Calculations with r2SCAN0 in VASP provide the minimum direct gaps of the 15 crystals of space group P3m1 gathered in the table below. All structures had first been relaxed with r2SCAN, and the present calculations were carried out on these relaxed structures. The mean atomic mass is listed alongside the calculated values, although it follows simply from the composition given by the formula.

\begin{tabular}{lrr}
\hline
crystal & minimum direct gap (eV) & mean atomic mass (u) \\
\hline
AlGaBN3 & 5.784 & 25 \\
MgZn2O3 & 3.997 & 34 \\
TiSiC2 & 3.197 & 25 \\
GaB2PN2 & 3.084 & 25 \\
HfSiC2 & 2.967 & 58 \\
AlGa2As3 & 2.549 & 65 \\
MgCd2O3 & 2.527 & 50 \\
GaIn2N3 & 1.988 & 57 \\
AlGa2Sb3 & 1.738 & 89 \\
AlGaInSb3 & 1.360 & 96 \\
ZnHg3Se2S2 & 1.254 & 111 \\
Ga6Sb2AsP3 & 1.199 & 69 \\
MgHg2O3 & 0.961 & 79 \\
In6Sb2AsP3 & 0.687 & 92 \\
Al3In3PN5 & 0.586 & 44 \\
\hline
\end{tabular}

Among these crystals the minimum direct gap is largest for AlGaBN3, at 5.784 eV, and smallest for Al3In3PN5, at 0.586 eV. A tendency can be seen between the two properties, in that a larger minimum direct gap usually comes with a lower mean atomic mass. The tendency does not hold everywhere. Compared with Al3In3PN5, AlGa2Sb3 has the larger minimum direct gap (1.738 eV against 0.586 eV) but a mean atomic mass that is higher, 89 u against 44 u.